# Computed values for crystals of space group Fd-3m: lattice parameter a and density

Calculated with GFN1-xTB in tblite, the lattice parameter a and density of 8 crystals of space group Fd-3m are set out below.

\begin{tabular}{lrr}
\hline
crystal & a (Å) & density (g/cm³) \\
\hline
Ir & 7.319 & 19.5 \\
Si3N4 & 7.963 & 3.7 \\
V2C & 8.055 & 5.8 \\
TiVC2 & 8.346 & 5.6 \\
Ti2C & 8.481 & 4.7 \\
Ga3O4 & 8.698 & 5.5 \\
Ge2C & 9.007 & 5.7 \\
Ag2BrCl & 11.440 & 5.9 \\
\hline
\end{tabular}

The highest density in the table belongs to Ir, at 19.5 g/cm³, and the lowest to Si3N4, at 3.7 g/cm³. No clear pattern links the density to the lattice parameter a in these data.